The table lists the elastic constant C44, Poisson's ratio and minimum direct gap of 9 crystals of space group I-4m2, calculated with PBEsol in VASP 6.6.1.

```
crystal     C44 (GPa)  Poisson's ratio  minimum direct gap (eV)
Ga2BP3             81           0.2328                     0.57
Be5SeS4            79           0.2230                     2.80
Al3P2N             65           0.2874                     0.80
Be2CdS3            46           0.2939                     2.60
Zn3Be2Se4S         46           0.2874                     1.89
Zn3Se2S            41           0.3112                     1.44
Zn3Hg2Te5          26           0.3205                     0.19
Mg2Cd3TeS4         23           0.3646                     0.96
Mg2Cd3Se5          22           0.3640                     1.19
```

In most cases, the elastic constant C44 is lower where the Poisson's ratio is higher. The tendency does not hold for Ga2BP3 relative to Be5SeS4: with 0.2328 against 0.2230, Ga2BP3 has the higher Poisson's ratio, but its elastic constant C44 of 81 GPa is higher than that of Be5SeS4, 79 GPa. Averaged over the 3 crystals that contain cadmium, the Poisson's ratio is 0.3408. For the remaining crystals, the mean is 0.2771. Mg2Cd3TeS4 has the highest Poisson's ratio in the table (0.3646), and Be5SeS4 the lowest Poisson's ratio (0.2230).